### Films that contain niobium, surface energy, work function and mean nearest-neighbour distance

I ran r2SCAN calculations in the unnamed plane-wave code for 9 films that contain niobium, and the table collects their surface energy, work function and mean nearest-neighbour distance.

| crystal | crystal structure | film | surface energy (J/m²) | work function (eV) | mean nearest-neighbour distance (Å) |
|---|---|---|---|---|---|
| Nb2Au3(110) | I4/mmm | 4.1 Å | 1.7 | 4.4 | 2.77 |
| TaNb2P3(11-20) | P-6m2 | 10.0 Å | 2.6 | 4.0 | 2.49 |
| TaNb3S8(100) | Cmmm | 12.7 Å | 0.4 | 5.1 | 2.38 |
| HfTaNbC3(010) | Imm2 | 4.5 Å | 1.9 | 3.1 | 2.16 |
| NbN(11-20) | NiAs type | 8.9 Å | 2.8 | 3.8 | 2.12 |
| NbC(110) | rock salt | 6.3 Å | 3.2 | 3.9 | 2.11 |
| TiNbCN(010) | C2/m | 4.6 Å | 3.2 | 3.7 | 2.10 |
| Nb4C3(11-20) | R-3m | 6.2 Å | 3.3 | 3.6 | 2.08 |
| NbB2(10-11) | P6/mmm | 8.3 Å | 1.9 | 4.3 | 1.95 |

I see a general tendency for a higher surface energy to go with a smaller work function. NbC(110) does not fit the trend. Compared with HfTaNbC3(010), its surface energy is higher (3.2 J/m² against 1.9 J/m²), while its work function is larger (3.9 eV against 3.1 eV).

Of all entries, TaNb3S8(100) has the largest work function, at 5.1 eV, and HfTaNbC3(010) has the smallest, at 3.1 eV. For the crystals that contain carbon, 4 in all, the work function averages 3.6 eV. For the remaining ones it averages 4.3 eV.